Calculations with PBE in ABINIT supply the band gaps of the 6 crystals of space group I4/mmm that contain silver gathered in the following table. The mean atomic mass is given by the chemical formula alone and was not calculated.

```
crystal   mean atomic mass (u)  band gap (eV)
RbAgSe                      91            1.5
Zr2Ag                       97            0.0
Li4AgCl5                    31            1.8
RbAgS                       75            1.7
Li4AgBr5                    54            1.6
RbAgO                       70            1.4
```

Broadly, the band gap and the mean atomic mass move in opposite directions, with some exceptions. For RbAgSe, the band gap of 1.5 eV exceeds the 1.4 eV of RbAgO, yet its mean atomic mass is higher, 91 u against 70 u, contrary to the trend. With 1.8 eV, Li4AgCl5 has the largest band gap in the table, and Zr2Ag has the smallest, at 0.0 eV. The band gap shows no consistent trend across the series RbAgO 1.4 eV, RbAgS 1.7 eV, RbAgSe 1.5 eV.